Computed maximum atomic spin moments for crystals that contain oxygen

This table covers 16 crystals that contain oxygen. Its columns give the maximum atomic spin moments, computed with PBEsol using GPAW. Keep in mind that the mean atomic mass is not computed. It is fixed by the formula.

```
crystal    structure  max. spin moment of an atom (μB)  mean atomic mass (u)
Y2Mn2O7        Fd-3m                               2.8                    36
FeSbO2F2        C2/c                               3.9                    41
Na2VMn3O8       R-3m                               2.7                    28
TiRuO4        P2_1/c                               0.3                    35
SrCoTeO         Cmcm                               0.7                    73
Ni2SiO4       spinel                               1.6                    30
MnSO4           Cmcm                               4.4                    25
TiTaO4        Pmn2_1                               0.3                    49
CeH3C3O6         R3m                               0.9                    21
Mg2TaMoO6         R3                               2.2                    42
GaFe2BiO6         R3                               3.6                    49
MnCrCdO4        C2/c                               3.5                    40
Mn2SeO         P-4m2                               3.6                    51
TiNi4GeO8      F-43m                               1.6                    35
MgFeO2          C2/m                               3.4                    28
LaFe2BiO6        R32                               2.7                    56
```

Sorting by maximum atomic spin moment does not sort the mean atomic mass. The two look unrelated in this set of crystals. 3 of the crystals contain titanium. Their average maximum atomic spin moment comes to 0.7 μB. The other crystals average 2.8 μB. Calculations like these do not tell us whether all of these crystals can be made. Some of them exist only on paper.